# Computed maximum atomic spin moment and maximum gap near the Fermi level of selected point defects in crystals that contain oxygen

The following maximum atomic spin moment and maximum gap near the Fermi level of 16 point defects in crystals that contain oxygen come from calculations I ran in SIESTA with PBE. The crystal structures were relaxed beforehand with r2SCAN.

```
crystal,crystal structure,defect,max. spin moment of an atom (μB),max. gap near the Fermi level (eV)
CsIO3,R3m,"I interstitial, cell of 36 atoms",0.49,1.544
LaYO3,P2/m,"La vacancy, cell of 29 atoms",0.41,2.898
TiO2,P4_2/mnm,"P-doped, cell of 24 atoms",0.59,0.672
ZrHf3O8,Amm2,"Nb-doped, cell of 24 atoms",0.75,3.319
MgZn2O3,R3,"Cu-doped, cell of 24 atoms",0.59,0.936
SiGe3O8,P2/m,"Ge vacancy (site 2 of 2), cell of 47 atoms",0.59,2.196
ZrTi3O8,Pm,"Ti interstitial, cell of 25 atoms",1.12,2.760
MgO,wurtzite,6.25% N,0.68,2.045
Mg3Zn5O8,Cm,"Ag-doped, cell of 32 atoms",0.31,1.096
MgZnO2,P-6m2,6.25% N,0.47,0.868
Si3GeO8,C2,"B-doped, cell of 48 atoms",0.31,4.568
InGaZnO4,R3m,"Ga vacancy, cell of 27 atoms",0.48,1.488
LuAl3O6,R3,"Lu vacancy, cell of 39 atoms",0.55,4.690
ZrHfGe2O8,I-4,"Ge vacancy (site 1 of 2), cell of 23 atoms",0.72,3.203
CaAs2O6,P-31m,"Si-doped, cell of 27 atoms",0.12,3.669
SrMoO4,I4_1/a,"Sr vacancy, cell of 23 atoms",0.53,3.058
```

At the top end of maximum gap near the Fermi level is the Lu vacancy in LuAl3O6 with 4.690 eV. At the bottom end is P-doped TiO2 with 0.672 eV. Sorting by maximum atomic spin moment does not bring the maximum gap near the Fermi level into any clear order. Taking only the 4 crystals that contain zinc, the mean maximum gap near the Fermi level is 1.097 eV, compared with 2.885 eV for all other entries.